**Minimum optical phonon frequency, Debye temperature and longitudinal speed of sound of crystals that contain indium**

Calculations with PBEsol in the unnamed plane-wave code gave the minimum optical phonon frequency, Debye temperature and longitudinal speed of sound of 11 crystals that contain indium, which are listed in the table.

```
crystal     structure  min. optical phonon at Γ (cm⁻¹)  elastic Debye temperature (K)  longitudinal speed of sound (km/s)
GaInS3       P6_3/mmc                          -128.59                         299.86                                5.11
In3Au            Pmm2                            10.66                          91.51                                2.58
In4GeSb2Se      I-42m                            37.83                         198.32                                3.56
CaGaInTe4         I-4                            51.92                         146.30                                2.63
NbInS4            I-4                            63.18                         181.62                                2.73
ScAlIn2O6       P-6m2                            81.55                         524.31                                7.01
In3NiPd          P3m1                            96.94                         294.07                                4.40
YSc2In2N5        Imm2                           100.55                         597.26                                7.24
In2O3            R-3c                           121.75                         422.11                                5.88
AlIn3O6            R3                           132.22                         498.13                                6.46
YAlIn2O6           R3                           137.31                         499.41                                6.45
```

At the two ends of the range of minimum optical phonon frequency stood YAlIn2O6 with 137.31 cm⁻¹ and GaInS3 with -128.59 cm⁻¹. A higher Debye temperature tended to go with a higher minimum optical phonon frequency in this table.

Not every pair followed it. GaInS3 had a higher Debye temperature than CaGaInTe4 (299.86 K against 146.30 K), but a minimum optical phonon frequency of -128.59 cm⁻¹, which was lower than the 51.92 cm⁻¹ of CaGaInTe4. Averaged over the 4 crystals that contain oxygen, the minimum optical phonon frequency was 118.21 cm⁻¹. For the remaining crystals the mean was 33.21 cm⁻¹. A close match in Debye temperature (299.86 K for GaInS3, 294.07 K for In3NiPd) did not carry over to the minimum optical phonon frequency, which was -128.59 cm⁻¹ and 96.94 cm⁻¹ respectively.

The table recorded imaginary phonon frequencies as negative values. Their presence meant that the structure, in this form, was not stable.